**Calculated Fermi velocity and density of states near the Fermi level of crystals that contain platinum**

For 13 crystals that contain platinum, the table gives the Fermi velocity and density of states near the Fermi level as we calculate them with rSCAN, using GPAW. The crystal structures come from an earlier relaxation with r2SCAN. Unlike the other columns, the mean atomic mass follows directly from the formula.

| crystal | structure | mean Fermi velocity (×10⁵ m/s) | DOS within 0.2 eV of the Fermi level (states/eV per atom) | mean atomic mass (u) |
|---|---|---|---|---|
| PtIrW2 | Pmm2 | 5.778 | 0.46 | 188.7 |
| PtGe2 | I4/mmm | 7.211 | 0.48 | 113.4 |
| PtO2 | fluorite | 5.010 | 0.52 | 75.7 |
| PtGe2 | P6/mmm | 6.278 | 0.67 | 113.4 |
| PtRuW2 | Pmm2 | 4.379 | 0.75 | 166.0 |
| CuPt3 | Cmmm | 5.221 | 0.79 | 162.2 |
| NbPt | Pmma | 4.391 | 0.81 | 144.0 |
| HfTaZnPt | P4mm | 4.088 | 0.82 | 155.0 |
| ZrTaZnPt | P4mm | 4.097 | 0.85 | 133.2 |
| NbPt | CsCl type | 4.521 | 1.46 | 144.0 |
| Pt3Ru | Cu3Au type | 3.424 | 1.47 | 171.6 |
| Pt3Rh | Cmmm | 3.350 | 1.79 | 172.0 |
| PdPt3 | Cmmm | 3.264 | 1.80 | 172.9 |

We see Fermi velocity and density of states near the Fermi level move in opposite directions in most rows: a crystal with a higher Fermi velocity usually has a lower density of states near the Fermi level. NbPt (CsCl type) and PtRuW2 go against this tendency: NbPt (CsCl type) has the higher Fermi velocity (4.521 ×10⁵ m/s against 4.379 ×10⁵ m/s), yet its density of states near the Fermi level is higher, 1.46 states/eV per atom against 0.75 states/eV per atom.